We calculated the surface energy and mean nearest-neighbour distance of 9 films that contain niobium with PET-MAD-S 1.6, using UPET, and collected the results in the table.

```
crystal           crystal structure    film  surface energy (J/m²)  mean nearest-neighbour distance (Å)
TaNb2C3(10-10)                P-3m1   5.5 Å                   3.47                               2.0501
Nb2W3(010)                     Fmmm   6.8 Å                   2.99                               2.7291
Ta2Nb2Mo2C3(001)               C2/m  14.0 Å                   2.49                               2.1323
NbVP2(010)                     Imm2   6.6 Å                   2.39                               2.4287
TiNbSi4(010)                   Amm2   7.0 Å                   2.16                               2.4646
NbMoN2(11-20)                 P-6m2   7.3 Å                   1.88                               2.0907
Ta3NbC4(110)                 P4/mmm   4.5 Å                   1.83                               2.1858
TiTaNbC3(110)                  I4mm   6.7 Å                   1.72                               2.1411
NbC(001)                  rock salt  11.1 Å                   1.45                               2.1648
```

Knowing the mean nearest-neighbour distance of a crystal here tells you little about its surface energy. Start with the extremes: the surface energy is highest for TaNb2C3(10-10), at 3.47 J/m², and lowest for NbC(001), at 1.45 J/m².